**Table of surface energy and mean nearest-neighbour distance for films with (100) faces that contain copper**

The workflow computed surface energy and mean nearest-neighbour distance for 18 films with (100) faces that contain copper. It used MACE-MPA-0 as the method and MACE 0.3.16 as the program. The results are collected in the following table.

| crystal | crystal structure | film | surface energy (J/m²) | mean nearest-neighbour distance (Å) |
|---|---|---|---|---|
| CeCu2Si2(100) | I4/mmm | 4.0 Å | 1.40 | 2.4903 |
| CuAuSn2(100) | Pnnm | 10.5 Å | 0.74 | 2.6881 |
| La2CuO4(100) | I4/mmm | 6.0 Å | 0.95 | 2.1563 |
| Sr4CoCuN4(100) | C2/m | 12.4 Å | 0.58 | 2.1090 |
| Ca2CuCl2O2(100) | I4/mmm | 7.6 Å | 0.61 | 2.3071 |
| CuBiTeO(100) | P4/nmm | 8.1 Å | 0.26 | 2.3552 |
| Ba2Cu3O5(100) | Cmmm | 5.9 Å | 0.63 | 2.0382 |
| In2CuAgTe2Se2(100) | C2 | 15.2 Å | 0.48 | 2.5701 |
| CuAg2Sn(100) | Pmn2_1 | 6.9 Å | 0.61 | 2.8260 |
| Ni2Cu5(100) | C2/m | 8.2 Å | 1.68 | 2.4887 |
| Al2CuPt(100) | P2_1 | 4.7 Å | 1.05 | 2.4883 |
| Cu2GeS3(100) | Imm2 | 7.5 Å | 0.35 | 2.2382 |
| CoCu4(100) | C2/m | 3.7 Å | 1.63 | 2.4997 |
| Al4CuIr(100) | I422 | 6.1 Å | 1.50 | 2.4742 |
| NiCu2Sn(100) | Ama2 | 6.5 Å | 0.97 | 2.5995 |
| SrCu2Sb2(100) | P4/nmm | 9.0 Å | 0.52 | 2.7394 |
| NaCuSe(100) | P4/nmm | 10.1 Å | 0.38 | 2.6114 |
| MgCuS2(100) | C2/m | 10.0 Å | 0.27 | 2.3853 |

The highest surface energy in the table is that of Ni2Cu5(100), 1.68 J/m². The lowest is that of CuBiTeO(100), 0.26 J/m². In this table, the mean nearest-neighbour distance and the surface energy show no clear relation. The mean nearest-neighbour distance is almost equal for NiCu2Sn(100) (2.5995 Å) and NaCuSe(100) (2.6114 Å). The surface energy, however, is 0.97 J/m² for the first and 0.38 J/m² for the second.